What follows are the calculated ionisation energy and mean nearest-neighbour distance of 17 films with (110) faces. The method was PBEsol, and the program was VASP 6.6.1.

```
crystal         crystal structure                     film  ionisation energy (eV)  mean nearest-neighbour distance (Å)
BaTe(110)               rock salt                   19.7 Å                   3.964                                3.420
Sr2Si(110)                   Pnma                    4.3 Å                   2.295                                3.094
AgI(110)                rock salt                   10.6 Å                   5.083                                2.901
Sn4PbSe5(110)              I4/mmm                    6.0 Å                   3.998                                2.742
Hg2TeSe(110)               Pmc2_1                    3.9 Å                   5.165                                2.636
InAgSe2(110)                I-42d                    6.4 Å                   5.633                                2.553
Ga2SbAs(110)                    –   8 Å, Sb at the surface                   4.411                                2.469
Al7Sb2As5(110)                  –  14 Å, Sb at the surface                   4.756                                2.466
TlCuSe2(110)                I-42d                    8.3 Å                   4.936                                2.412
AlAs(110)             zinc blende                    4.1 Å                   5.661                                2.399
ZnSiP2(110)                 I-42d                    5.7 Å                   5.511                                2.232
Sc2In3N5(110)                   –   8 Å, Sc at the surface                   3.641                                2.187
Ga2InN3(110)               Cmc2_1                    9.9 Å                   5.511                                1.941
MgF2(110)                  rutile                    6.5 Å                   9.140                                1.930
ZnO(110)              zinc blende                    8.0 Å                   5.993                                1.920
MgWO4(110)               I4_1/amd                    7.1 Å                   7.213                                1.832
BC2N(110)                  P222_1                    7.7 Å                   5.325                                1.441
```

Look down the table, and a pattern appears. A larger mean nearest-neighbour distance generally goes with a lower ionisation energy. Hg2TeSe(110) and Sc2In3N5(110) break the pattern. The mean nearest-neighbour distance of Hg2TeSe(110), 2.636 Å, is larger than the 2.187 Å of Sc2In3N5(110). Even so, its ionisation energy is higher: 5.165 eV against 3.641 eV. Ga2InN3(110) and MgF2(110) have nearly the same mean nearest-neighbour distance, 1.941 Å and 1.930 Å. Their ionisation energy differs clearly, 5.511 eV against 9.140 eV.